Table of electronic permittivity and band gap for crystals that contain tin

This table gives the electronic permittivity and band gap of 6 crystals that contain tin. The values are results of calculations with AK13 in VASP 6.6.1. Before these calculations, all structures were relaxed with r2SCAN.

| crystal | structure | electronic relative permittivity | band gap (eV) |
|---|---|---|---|
| BaSnO3 | cubic perovskite | 4.18 | 1.7 |
| MgSnAsP | I2_12_12_1 | 7.37 | 2.0 |
| ZnSnO3 | R3c | 4.04 | 2.3 |
| CdSnO3 | R-3 | 3.94 | 2.4 |
| SrSnO3 | Imma | 3.78 | 2.7 |
| Ca3HfSnO7 | I4mm | 3.63 | 4.2 |

The electronic permittivity and the band gap tend to move in opposite directions. Where the electronic permittivity is higher, the band gap is mostly smaller. Compare MgSnAsP and BaSnO3. The electronic permittivity of MgSnAsP is higher, at 7.37 against 4.18. Yet its band gap is larger: 2.0 eV against 1.7 eV. At the top of the range lies MgSnAsP, with an electronic permittivity of 7.37. At the bottom lies Ca3HfSnO7, with 3.63.